For 9 crystals of space group P-4m2, the density and volume per atom were calculated with EAM, using LAMMPS. The results are collected in the following table. The mean atomic mass was not a result of the calculations. It followed directly from the formula.

```
crystal,density (g/cm³),mean atomic mass (u),volume per atom (Å³)
Co2Ni3Cu3,8.92,60.6,11.27
FeCo2Ni4Pd,9.20,64.4,11.61
FeCo3Ni3Pd,9.17,64.4,11.65
Fe2Co3Pd3,9.84,76.0,12.82
FeNi3Pd3Pt,11.94,93.3,12.97
Co3Cu3Pt2,13.29,94.7,11.84
Fe4Ni7Pt5,14.05,100.6,11.89
Fe2Ni3Pt3,14.89,109.1,12.17
Co3Pd3PtW,13.26,109.4,13.70
```

The largest volume per atom in the table was that of Co3Pd3PtW, 13.70 Å³, and the smallest was that of Co2Ni3Cu3, 11.27 Å³. Crystals with a larger volume per atom tended to have a higher mean atomic mass as well. An exception was found in Fe2Co3Pd3 and Co3Cu3Pt2. Although the volume per atom was larger for Fe2Co3Pd3 (12.82 Å³) than for Co3Cu3Pt2 (11.84 Å³), the mean atomic mass of Fe2Co3Pd3 was lower: 76.0 u against 94.7 u.